**Crystals that contain nitrogen: Young's modulus, Poisson's ratio and maximum zone-centre phonon frequency without LO shift**

The following table collects the Young's modulus, Poisson's ratio and maximum zone-centre phonon frequency without LO shift for 8 crystals that contain nitrogen. Every entry comes from a calculation with PET-OMAD-S in UPET 0.3.1.

| crystal | structure | Young's modulus (GPa) | Poisson's ratio | max. phonon at Γ, no LO shift (cm⁻¹) |
|---|---|---|---|---|
| YSc6InN8 | C2/m | 333 | 0.21 | 635.54 |
| YSc3InN5 | R3m | 301 | 0.23 | 628.05 |
| Ti3MoN2 | Imm2 | 250 | 0.28 | 656.13 |
| B5As2PN2 | R3m | 225 | 0.30 | 1089.90 |
| MgZrAl4N6 | Cm | 218 | 0.29 | 741.97 |
| Mg4Si2GeSnN8 | P1 | 213 | 0.27 | 835.51 |
| Sc5AlN6 | P-6m2 | 202 | 0.30 | 757.58 |
| Al2Ga3BN6 | P3m1 | 197 | 0.34 | 1092.52 |

Comparing the columns, crystals with a higher maximum zone-centre phonon frequency without LO shift mostly have a higher Poisson's ratio as well. Compare Mg4Si2GeSnN8 and MgZrAl4N6. Mg4Si2GeSnN8 has the higher maximum zone-centre phonon frequency without LO shift, 835.51 cm⁻¹ against 741.97 cm⁻¹. But its Poisson's ratio, 0.27, is lower than the 0.29 of MgZrAl4N6.